## The band gap and lattice parameter a of crystals of space group P6_3/mmc that contain selenium

The table below lists the band gap and lattice parameter a of 12 crystals of space group P6_3/mmc that contain selenium. I calculated all values with r2SCAN+rVV10 in VASP 6.6.1.

\begin{tabular}{lrr}
\hline
crystal & band gap (eV) & a (Å) \\
\hline
VSe2 & 0.19 & 3.3375 \\
HfSe2 & 0.22 & 3.6532 \\
CrSe2 & 0.54 & 3.2004 \\
LiSe & 0.42 & 4.1704 \\
MoSe2 & 0.98 & 3.3090 \\
InSe & 0.83 & 4.0217 \\
NbSe2 & 0.00 & 3.4648 \\
TaSe2 & 0.00 & 3.4565 \\
RuSe2 & 0.00 & 3.4311 \\
Se2C & 0.00 & 3.0072 \\
WSe2 & 1.12 & 3.2987 \\
TiSe2 & 0.00 & 3.4880 \\
\hline
\end{tabular}

The lattice parameters a range from 3.0072 Å for Se2C up to 4.1704 Å for LiSe. Here the band gap and the lattice parameter a appear to go their own ways. Here only one element changes, going down a group, and the lattice parameter a shows no steady trend: VSe2 3.3375 Å, NbSe2 3.4648 Å, TaSe2 3.4565 Å.